## Change in volume per atom and maximum gap near the Fermi level in a set of point defects in crystals that contain zirconium

Using the unnamed code with PBE+D3(BJ), we calculated the change in volume per atom and maximum gap near the Fermi level for 13 point defects in crystals that contain zirconium. The table shows what came out.

\begin{tabular}{lrrrr}
\hline
crystal & crystal structure & defect & change in volume (\%) & max. gap near the Fermi level (eV) \\
\hline
ZrTiS4 & P-3m1 & Bi-doped, cell of 24 atoms & 4.15 & 0.25 \\
ZrS2 & CdI2 type & Te-doped, cell of 27 atoms & 2.58 & 0.47 \\
Zr2Sn2Se5S3 & Cm & Br-doped, cell of 24 atoms & 0.98 & 0.29 \\
ZrSeS & C2/m & Br-doped, cell of 36 atoms & 0.72 & 0.49 \\
ZrHfS4 & P2/m & Cl-doped, +2\% biaxial strain in the (100) plane, cell of 24 atoms & 0.52 & 1.01 \\
ZrSn2SeS5 & P3m1 & 2.86\% As & -0.03 & 0.33 \\
ZrSnSe4 & P-3m1 & 11.1\% In & -0.06 & 0.20 \\
Zr3Se4S2 & R3 & Sb-doped, cell of 36 atoms & -0.06 & 0.29 \\
Zr2TiSnN4Cl4 & Fmm2 & Hf-doped, cell of 36 atoms & -0.10 & 1.32 \\
ZrHfSe2S2 & P3m1 & Cl-doped, cell of 24 atoms & -0.26 & 0.28 \\
ZrHfBr8 & P2 & S-doped, cell of 40 atoms & -0.29 & 1.96 \\
ZrHf3Se3S5 & Cm & Sc-doped, cell of 24 atoms & -1.15 & 0.23 \\
ZrPCl & P3m1 & S-doped, +2.4\% biaxial strain in the (0001) plane, cell of 27 atoms & -1.45 & 1.47 \\
\hline
\end{tabular}

The largest maximum gap near the Fermi level belongs to S-doped ZrHfBr8 (1.96 eV). The smallest maximum gap near the Fermi level belongs to ZrSnSe4 with 11.1% In (0.20 eV). The maximum gap near the Fermi level does not follow the change in volume per atom in any obvious direction for this set. Among the crystals that contain sulfur, 9 in all, the mean maximum gap near the Fermi level is 0.40 eV, while the remaining crystals average 1.24 eV.